Crystals that contain aluminium and their calculated band gaps

For 10 crystals that contain aluminium, the table reports band gaps as obtained from calculations with LDA. These calculations were carried out in FLEUR. The crystal structures were relaxed beforehand with HSE06. The mean atomic mass is not a calculated result. It follows directly from the chemical formula.

<table>
<tr><th>crystal</th><th>structure</th><th>band gap (eV)</th><th>mean atomic mass (u)</th></tr>
<tr><td>AlN</td><td>wurtzite</td><td>4.3</td><td>20.49</td></tr>
<tr><td>GaAlP2</td><td>P3m1</td><td>1.4</td><td>39.66</td></tr>
<tr><td>AlAgO2</td><td>P6_3/mmc</td><td>1.5</td><td>41.71</td></tr>
<tr><td>LaAlO3</td><td>cubic perovskite</td><td>3.4</td><td>42.78</td></tr>
<tr><td>Al3CuP2Se2</td><td>P-4m2</td><td>0.9</td><td>45.55</td></tr>
<tr><td>AlGaAg2O4</td><td>P-3m1</td><td>1.1</td><td>47.06</td></tr>
<tr><td>AlGaAg2O4</td><td>R-3m</td><td>1.0</td><td>47.06</td></tr>
<tr><td>AlAgSeS</td><td>I2_12_12_1</td><td>1.3</td><td>61.47</td></tr>
<tr><td>AlAgSe2</td><td>I-42d</td><td>1.0</td><td>73.20</td></tr>
<tr><td>GaAlSb2</td><td>P3m1</td><td>0.1</td><td>85.06</td></tr>
</table>

At 4.3 eV, the band gap of AlN is the largest in the set. At 0.1 eV, that of GaAlSb2 is the smallest. Where the mean atomic mass is higher, the band gap is usually smaller. A counterexample is found in AlAgSeS and Al3CuP2Se2. With 61.47 u against 45.55 u, AlAgSeS has the higher mean atomic mass. With 1.3 eV against 0.9 eV, its band gap is still larger than that of Al3CuP2Se2.